**Crystals that contain selenium: mean nearest-neighbour distance, elastic constant C44 and elastic constant C11**

The table below lists the mean nearest-neighbour distance, elastic constant C44 and elastic constant C11 of 8 crystals that contain selenium, all calculated with PBE in GPAW.

```json
[
  {"crystal": "WSe3 (ReO3 type)", "mean nearest-neighbour distance (Å)": 2.471, "C44 (GPa)": 16, "C11 (GPa)": 169.8},
  {"crystal": "LiGaSeS (P3m1)", "mean nearest-neighbour distance (Å)": 2.577, "C44 (GPa)": 14, "C11 (GPa)": 112.2},
  {"crystal": "MgTiSe3 (R-3)", "mean nearest-neighbour distance (Å)": 2.586, "C44 (GPa)": 24, "C11 (GPa)": 96.8},
  {"crystal": "Al2CdSe4 (spinel)", "mean nearest-neighbour distance (Å)": 2.602, "C44 (GPa)": 42, "C11 (GPa)": 80.8},
  {"crystal": "MgZnSe2 (P3m1)", "mean nearest-neighbour distance (Å)": 2.516, "C44 (GPa)": 16, "C11 (GPa)": 78.9},
  {"crystal": "Hg3TeSeS (P3m1)", "mean nearest-neighbour distance (Å)": 2.701, "C44 (GPa)": 12, "C11 (GPa)": 62.2},
  {"crystal": "HgSe (zinc blende)", "mean nearest-neighbour distance (Å)": 2.715, "C44 (GPa)": 21, "C11 (GPa)": 52.3},
  {"crystal": "Na2Se (P6_3/mmc)", "mean nearest-neighbour distance (Å)": 2.974, "C44 (GPa)": 15, "C11 (GPa)": 42.4}
]
```

The mean nearest-neighbour distance is largest for Na2Se and smallest for WSe3, with values of 2.974 Å and 2.471 Å respectively. In general, the elastic constant C11 falls as the mean nearest-neighbour distance rises, though not in every case. The trend does not hold for MgTiSe3 and MgZnSe2. Although the mean nearest-neighbour distance of MgTiSe3 is larger (2.586 Å compared with 2.516 Å), its elastic constant C11 of 96.8 GPa is higher than the 78.9 GPa of MgZnSe2.